### Crystals of space group Pm-3n: density, lattice parameter a and minimum optical phonon frequency

The table lists the density, lattice parameter a and minimum optical phonon frequency of 16 crystals of space group Pm-3n, calculated with MACE-MPA-0 in MACE.

```
crystal,density (g/cm³),a (Å),min. optical phonon at Γ (cm⁻¹)
Re3Si,17.2,4.8385,-72
Hf3Pt,15.4,5.3999,16
Ta3Sn,14.8,5.2977,60
V3Ir,10.7,4.7535,68
TaMo3,11.8,5.0974,68
TiMo3,8.8,5.0247,71
TaNb3,10.2,5.3061,72
AgMo3,10.3,5.0373,73
Fe3As,8.3,4.5978,75
TaW3,18.2,5.1140,76
Ta3Pd,15.8,5.1468,79
Zr3Sn,7.4,5.5959,92
Mn3Si,7.2,4.4642,102
Cr3Ga,7.6,4.6133,144
Cr3Ge,7.9,4.5876,148
Cr3Si,6.7,4.5001,181
```

In general, the density decreases as the minimum optical phonon frequency increases, though not in every case. TaW3 and V3Ir go against this. TaW3 has the higher minimum optical phonon frequency (76 cm⁻¹ against 68 cm⁻¹), yet its density, 18.2 g/cm³, is higher than that of V3Ir, 10.7 g/cm³. A further case is Ta3Pd against TiMo3. Although Ta3Pd has the higher minimum optical phonon frequency (79 cm⁻¹ versus 71 cm⁻¹), its density is higher, at 15.8 g/cm³ compared with 8.8 g/cm³ for TiMo3.

In the table, a negative phonon frequency stands for an imaginary one. Such a mode shows that the structure is unstable as given.